Results for films with (010) faces that contain silicon: density of states near the Fermi level, work function and surface energy

The values below are density of states near the Fermi level, work function and surface energy of 12 films with (010) faces that contain silicon, computed with PBEsol as implemented in VASP 6.6.1.

| crystal | crystal structure | film | DOS within 0.2 eV of the Fermi level (states/eV per atom) | work function (eV) | surface energy (J/m²) |
|---|---|---|---|---|---|
| Si2Ge3C(010) | Cm | 5.4 Å | 0.397 | 4.9 | 1.165 |
| NiSi(010) | Pmmn | 8.2 Å | 0.298 | 4.9 | 1.913 |
| ZrTiSi2(010) | P2_1/m | 7.4 Å | 0.586 | 3.8 | 2.071 |
| TiSi2(010) | Fddd | 8.2 Å | 0.530 | 4.6 | 2.167 |
| Ni2Si(010) | Pnma | 7.4 Å | 0.569 | 5.0 | 2.268 |
| Ti2CoPtSi2(010) | P2_1/m | 3.7 Å | 0.735 | 4.7 | 2.433 |
| ZrHfSi2(010) | Pmc2_1 | 10.5 Å | 0.649 | 3.9 | 2.530 |
| TaW3Si8(010) | Cmmm | 3.9 Å | 1.008 | 4.5 | 2.577 |
| CoNiSi(010) | Pnma | 7.3 Å | 1.011 | 5.0 | 2.625 |
| VW2Si6(010) | Immm | 11.7 Å | 0.612 | 4.4 | 2.705 |
| Zr3Ru2WSi3(010) | Amm2 | 11.8 Å | 0.629 | 4.0 | 2.744 |
| VCo2WSi2(010) | Pmc2_1 | 6.8 Å | 1.146 | 4.6 | 3.167 |

Crystals with a higher density of states near the Fermi level mostly have a higher surface energy as well, though not without exception. Ti2CoPtSi2(010) has a higher density of states near the Fermi level than VW2Si6(010) (0.735 states/eV per atom against 0.612 states/eV per atom), yet its surface energy is lower: 2.433 J/m² against 2.705 J/m².